**Calculated elastic constant C33, transverse speed of sound and elastic constant C12 of crystals of space group P3m1**

Listed below are 15 crystals of space group P3m1 with their elastic constant C33, transverse speed of sound and elastic constant C12, as computed with PET-OMat-S in UPET.

```json
[
  {"crystal": "Co6Pt2SiGe3", "C33 (GPa)": 142.5, "transverse speed of sound (km/s)": 1.66, "C12 (GPa)": 210.23},
  {"crystal": "Ni2CuIr3", "C33 (GPa)": 370.4, "transverse speed of sound (km/s)": 2.53, "C12 (GPa)": 175.14},
  {"crystal": "HfTaAlN3", "C33 (GPa)": 423.6, "transverse speed of sound (km/s)": 3.29, "C12 (GPa)": 170.52},
  {"crystal": "YAlInN3", "C33 (GPa)": 356.7, "transverse speed of sound (km/s)": 3.60, "C12 (GPa)": 136.95},
  {"crystal": "Zr2HfCN2", "C33 (GPa)": 395.5, "transverse speed of sound (km/s)": 4.01, "C12 (GPa)": 129.26},
  {"crystal": "TiTaNb2C2", "C33 (GPa)": 370.8, "transverse speed of sound (km/s)": 3.02, "C12 (GPa)": 103.34},
  {"crystal": "Ti2Si3C5", "C33 (GPa)": 341.8, "transverse speed of sound (km/s)": 5.12, "C12 (GPa)": 96.62},
  {"crystal": "Ga3InN4", "C33 (GPa)": 318.2, "transverse speed of sound (km/s)": 3.74, "C12 (GPa)": 89.26},
  {"crystal": "VGaSiC", "C33 (GPa)": 216.5, "transverse speed of sound (km/s)": 2.08, "C12 (GPa)": 88.57},
  {"crystal": "Si5PbC6", "C33 (GPa)": 433.5, "transverse speed of sound (km/s)": 5.20, "C12 (GPa)": 77.43},
  {"crystal": "La2MgAu2Sn", "C33 (GPa)": 59.7, "transverse speed of sound (km/s)": 1.32, "C12 (GPa)": 70.87},
  {"crystal": "GaCuSeS", "C33 (GPa)": 120.0, "transverse speed of sound (km/s)": 2.06, "C12 (GPa)": 61.81},
  {"crystal": "AlGa5As6", "C33 (GPa)": 125.9, "transverse speed of sound (km/s)": 2.85, "C12 (GPa)": 35.20},
  {"crystal": "Mg4Te2SeS", "C33 (GPa)": 62.0, "transverse speed of sound (km/s)": 2.04, "C12 (GPa)": 32.17},
  {"crystal": "AlIn2Sb3", "C33 (GPa)": 76.9, "transverse speed of sound (km/s)": 1.95, "C12 (GPa)": 26.51}
]
```

Where the transverse speed of sound is higher, the elastic constant C33 is mostly higher too. Although Ti2Si3C5 has a higher transverse speed of sound than HfTaAlN3 (5.12 km/s and 3.29 km/s), its elastic constant C33 of 341.8 GPa is lower than the 423.6 GPa of HfTaAlN3. In addition, Ga3InN4 has a higher transverse speed of sound than Ni2CuIr3 (3.74 km/s and 2.53 km/s, respectively) but a lower elastic constant C33 (318.2 GPa and 370.4 GPa, respectively), which constitutes a further exception.